This brief collects calculated values of mean nearest-neighbour distance, ionisation energy and electron affinity for 11 films with (001) faces. All calculations were done with r2SCAN in the unnamed code.

\begin{tabular}{lrrrrr}
\hline
crystal & crystal structure & film & mean nearest-neighbour distance (Å) & ionisation energy (eV) & electron affinity (eV) \\
\hline
SiO2(001) & rutile & 5.3 Å & 1.666 & 8.3 & 3.111 \\
Al2O3(001) & C2/m & 16.5 Å & 1.767 & 6.8 & 3.169 \\
ScVO4(001) & I4\_1/a & 13.2 Å & 1.790 & 8.1 & 5.338 \\
WPbO4(001) & I4\_1/a & 11.9 Å & 1.908 & 7.4 & 3.858 \\
HfO2(001) & rutile & 9.6 Å & 1.971 & 6.3 & 1.734 \\
Zr3HfO8(001) & Immm & 10.4 Å & 2.027 & 7.1 & 4.002 \\
LaBiO4(001) & C2/c & 10.3 Å & 2.129 & 5.9 & 4.807 \\
LaYO3(001) & C2/m & 11.4 Å & 2.279 & 5.2 & 1.221 \\
LiBr(001) & rock salt & 13.8 Å & 2.675 & 6.9 & 1.184 \\
Ba2SrS3(001) & Immm & 13.2 Å & 3.041 & 3.9 & 1.433 \\
RbCl(001) & rock salt & 10.0 Å & 3.284 & 6.3 & 0.827 \\
\hline
\end{tabular}

Among these crystals, RbCl(001) has the largest mean nearest-neighbour distance (3.284 Å) and SiO2(001) the smallest (1.666 Å). As a rule, the mean nearest-neighbour distance is smaller where the ionisation energy is higher, though the trend is not strict. The trend does not hold for LiBr(001) and HfO2(001). Although LiBr(001) has a higher ionisation energy (6.9 eV versus 6.3 eV), its mean nearest-neighbour distance is larger, at 2.675 Å compared with 1.971 Å. Compare Al2O3(001) (ionisation energy 6.8 eV, mean nearest-neighbour distance 1.767 Å) with LiBr(001) (ionisation energy 6.9 eV, mean nearest-neighbour distance 2.675 Å): the first property is nearly equal, the second is not.